Each row holds one of 8 crystals of three elements. The columns give minimum optical phonon frequency, density and mean nearest-neighbour distance. The values come from calculations with PBE+D3 in SIESTA 5.4.2.

```
crystal	structure	min. optical phonon at Γ (cm⁻¹)	density (g/cm³)	mean nearest-neighbour distance (Å)
KMgH3	cubic perovskite	174.93	1.70	2.175
Mg2PCl	R3m	76.28	1.89	2.482
Al2PN	R3m	151.72	2.70	2.040
MgSiN2	R3m	189.79	3.03	1.794
MgZnO2	Cmmm	23.50	3.97	1.967
Mg5ZnSe6	P4/mmm	-33.65	4.49	2.705
LiSbSe2	P4/nmm	20.30	4.91	2.721
Sb2TeSe2	R-3m	56.05	5.95	2.927
```

The minimum optical phonon frequency is highest for MgSiN2 (189.79 cm⁻¹). It is lowest for Mg5ZnSe6 (-33.65 cm⁻¹). The table shows a tendency. As the density grows, the minimum optical phonon frequency mostly falls. One exception is MgSiN2. Its density of 3.03 g/cm³ exceeds the 1.89 g/cm³ of Mg2PCl. Its minimum optical phonon frequency, 189.79 cm⁻¹, is nevertheless higher than the 76.28 cm⁻¹ of Mg2PCl. In the table, 3 crystals contain selenium. Their mean minimum optical phonon frequency is 14.23 cm⁻¹, against 123.24 cm⁻¹ for the rest. Some phonon frequencies in the table may be negative. Each negative value represents an imaginary frequency. An imaginary frequency marks the structure as unstable in this form.